### Films with (0001) faces: work function and surface energy

The work function and surface energy in the following table were computed in VASP with PBEsol, for 8 films with (0001) faces.

| crystal | crystal structure | film | work function (eV) | surface energy (J/m²) |
|---|---|---|---|---|
| Na(0001) | hcp | 9.3 Å | 2.99 | 0.2 |
| InC(0001) | P6_3/mmc | 10.0 Å | 4.31 | 0.5 |
| Li3Ag(0001) | P6_3/mmc | 9.3 Å | 3.46 | 0.7 |
| Al(0001) | P6_3/mmc | 7.0 Å | 3.98 | 0.9 |
| Al3Ni2(0001) | P-3m1 | 4.9 Å | 4.42 | 1.8 |
| Ti3Al(0001) | P6_3/mmc | 9.2 Å | 4.33 | 2.2 |
| Zr3N2(0001) | R-3c | 10.4 Å | 4.49 | 2.7 |
| Rh3W(0001) | P6_3/mmc | 6.5 Å | 5.35 | 2.8 |

Of all the crystals here, Rh3W(0001) has the largest work function (5.35 eV), while Na(0001) has the smallest (2.99 eV). Looking down the columns, the crystals with the higher surface energy usually also have the larger work function. This does not hold for Li3Ag(0001) and InC(0001). Although Li3Ag(0001) has a higher surface energy, 0.7 J/m² against 0.5 J/m², its work function of 3.46 eV is smaller than the 4.31 eV of InC(0001).